# Sheets that contain gallium, calculated band gap and mean nearest-neighbour distance

Below are the calculated band gap and mean nearest-neighbour distance of 17 sheets that contain gallium. All values were obtained with r2SCAN+D3(BJ) in GPAW 26.7.0.

```
crystal                              form  band gap (eV)  mean nearest-neighbour distance (Å)
GaInS2                       single layer          2.459                                 2.43
Al2GaTe3                     single layer          2.010                                 2.58
GaTlTeSe                         2 layers          0.493                                 2.65
Ga2In2SeS3                   single layer          2.402                                 2.39
Ga6Te2Se3S                   single layer          2.396                                 2.45
GaTe                         single layer          1.856                                 2.54
GaInTeSe             parallel, Te over In          1.459                                 2.63
Ga6TeSe5                     single layer          2.333                                 2.46
Ga3InSe4                         2 layers          1.785                                 2.48
GaSe                 parallel, Se over Ga          2.086                                 2.45
Ga4TeSe3                         2 layers          1.738                                 2.47
GaInSe2                      single layer          2.058                                 2.55
GaTeCl                       single layer          2.745                                 2.34
GaInTe2                          2 layers          1.187                                 2.68
Ga2TeSe     turned 180°, Se over a hollow          1.394                                 2.50
Ga2SeS                       single layer          2.690                                 2.40
Ga4TeSeS2                    single layer          1.914                                 2.43
```

- The band gap is mostly smaller where the mean nearest-neighbour distance is larger, though not in every case.
- The tendency does not hold for Al2GaTe3 and Ga4TeSe3. The mean nearest-neighbour distance of Al2GaTe3 is larger, 2.58 Å against 2.47 Å, but its band gap, 2.010 eV, is larger than that of Ga4TeSe3, 1.738 eV.
- The tendency also fails for Ga6TeSe5 relative to Ga4TeSeS2. With a larger mean nearest-neighbour distance of 2.46 Å compared with 2.43 Å, Ga6TeSe5 nevertheless shows a larger band gap, 2.333 eV against 1.914 eV.
- GaTeCl shows the largest band gap, 2.745 eV, while GaTlTeSe shows the smallest band gap, 0.493 eV.